The table holds calculated degree of spin polarisation near the Fermi level and net spin moment per atom. It covers 11 crystals of space group C2/m. The calculations used r2SCAN in VASP. Structures: relaxed first with PBE, a separate method.

```
crystal	degree of spin polarisation (%)	net moment per atom (μB)
Co3Ru	24	1.7
Al3Co2Cu	42	0.4
Co2IrRu	23	1.3
ZrHf2CrC4	55	0.2
Sc2CoRuO6	25	0.5
LuAg2RuO4	100	0.1
Cr2FeAuO4	37	1.1
Cr2AuRuO4	26	1.0
Al2FeRuO6	2	0.4
Fe2Co2Ni	60	2.0
TiWSn6	21	0.1
```

LuAg2RuO4 has the highest degree of spin polarisation near the Fermi level in the table, 100 %. Al2FeRuO6 has the lowest degree of spin polarisation near the Fermi level, 2 %. In this table the degree of spin polarisation near the Fermi level and the net spin moment per atom show no clear relation.